## Summary of outward shift of the neighbours, maximum shift of a host atom and gap between filled and empty levels across point defects in crystals that contain oxygen

I've put the outward shift of the neighbours, maximum shift of a host atom and gap between filled and empty levels of 6 point defects in crystals that contain oxygen into the table below. The figures come from PBE calculations run in VASP 6.6.1.

```
crystal,crystal structure,defect,mean outward shift of neighbours (Å),max. shift of a host atom (Å),gap between filled and empty levels (eV)
YAl3O6,C2/m,"O vacancy (next to 4 Al), cell of 29 atoms",-0.007,0.40,3.054
MgZnO2,R3m,"Zn-on-Mg antisite, +3% biaxial strain in the (0001) plane, cell of 28 atoms",0.019,0.02,1.409
LiCuO,C2/m,"Cu-on-Li antisite (5-fold site), cell of 24 atoms",0.043,0.21,1.227
Mg5Zn2O7,C2/m,"Mg vacancy (site 3 of 3), cell of 41 atoms",0.164,0.19,0.000
HfTiO4,P-42_1m,"Hf vacancy, cell of 23 atoms",0.186,0.48,0.000
Mg4SnPbO8,F-43m,"Mg vacancy, cell of 27 atoms",0.190,0.24,0.000
```

If you compare two crystals, the one with the larger outward shift of the neighbours usually has the smaller gap between filled and empty levels.